We ran RPBE in VASP 6.6.1 on 12 crystals that contain barium. What came out is the effective electron mass and minimum direct gap you see in the table. Structures first, then these numbers. The structures were relaxed with PBEsol. Everything is calculated except the mean atomic mass. That one you read off the formula.

| crystal | structure | mean atomic mass (u) | electron mass (mₑ) | minimum direct gap (eV) |
|---|---|---|---|---|
| RbBaI3 | Pnma | 121 | 1.06 | 3.805 |
| BaCa2As2 | Cmc2_1 | 73 | 0.36 | 0.958 |
| BaSrAs4O12 | P2/m | 40 | 0.48 | 3.647 |
| Ba3ZrTi2O9 | P4mm | 50 | 0.67 | 2.074 |
| Ba10As5Br4Cl | R-3m | 105 | 0.44 | 1.192 |
| BaSrP4O12 | P2/m | 30 | 0.55 | 5.577 |
| Ba10P5Br4Cl | R-3m | 94 | 0.47 | 1.267 |
| Ba3HfTi2O9 | P4mm | 55 | 0.66 | 1.998 |
| BaSrTi2O6 | P4/mmm | 42 | 0.59 | 2.064 |
| BaSrBi4O12 | P2/m | 70 | 0.44 | 1.574 |
| Ba3CaNb2O9 | P6_3/mmc | 52 | 1.04 | 3.284 |
| BaB2S4 | Cc | 41 | 1.23 | 2.833 |

For the effective electron mass, the two ends are BaB2S4 at 1.23 mₑ and BaCa2As2 at 0.36 mₑ. Put the minimum direct gap next to the effective electron mass. Mostly, when one goes up, so does the other. But look at BaSrP4O12 and BaB2S4. BaSrP4O12 has the larger minimum direct gap, 5.577 eV against 2.833 eV. Yet its effective electron mass is smaller: 0.55 mₑ against 1.23 mₑ. Put BaSrAs4O12 and Ba3ZrTi2O9 side by side as well. Minimum direct gap: 3.647 eV for BaSrAs4O12, 2.074 eV for Ba3ZrTi2O9. So BaSrAs4O12 is the one with the larger minimum direct gap. Effective electron mass: 0.48 mₑ for BaSrAs4O12, 0.67 mₑ for Ba3ZrTi2O9. Here the effective electron mass of BaSrAs4O12 is the smaller one. Mean effective electron mass: 0.43 mₑ for the 3 crystals that contain arsenic, 0.75 mₑ for the others.